Results for crystals of three elements: formation energy, degree of spin polarisation near the Fermi level and net spin moment per atom

The following table gives 7 crystals of three elements together with their formation energy, degree of spin polarisation near the Fermi level and net spin moment per atom, as obtained from PBEsol calculations run in the unnamed plane-wave code.

\begin{tabular}{lrrrr}
\hline
crystal & structure & formation energy (eV/atom) & degree of spin polarisation (\%) & net moment per atom (μB) \\
\hline
PrGa3Pt & I-4m2 & -0.6965 & 73.72 & 0.435 \\
Ni2ReSn & Heusler & 0.2691 & 12.90 & 0.308 \\
Li2FeCl4 & Cmmm & -1.3800 & 100.00 & 0.571 \\
CrCuTe2 & P4/mmm & 0.0852 & 39.91 & 0.890 \\
La2CoO4 & I4/mmm & -2.6787 & 66.89 & 0.222 \\
CoCu2Ag & P3m1 & 0.2373 & 54.54 & 0.417 \\
VFeO3 & R3c & -1.8572 & 99.16 & 0.600 \\
\hline
\end{tabular}

The formation energy is highest for Ni2ReSn (0.2691 eV/atom) and lowest for La2CoO4 (-2.6787 eV/atom). If you sort the table by degree of spin polarisation near the Fermi level, you will find that a higher degree of spin polarisation near the Fermi level generally means a lower formation energy. Not every pair follows this pattern. Compare Li2FeCl4 and La2CoO4: Li2FeCl4 has the higher degree of spin polarisation near the Fermi level, 100.00 % to 66.89 %, and still its formation energy, -1.3800 eV/atom, is higher than the -2.6787 eV/atom of La2CoO4.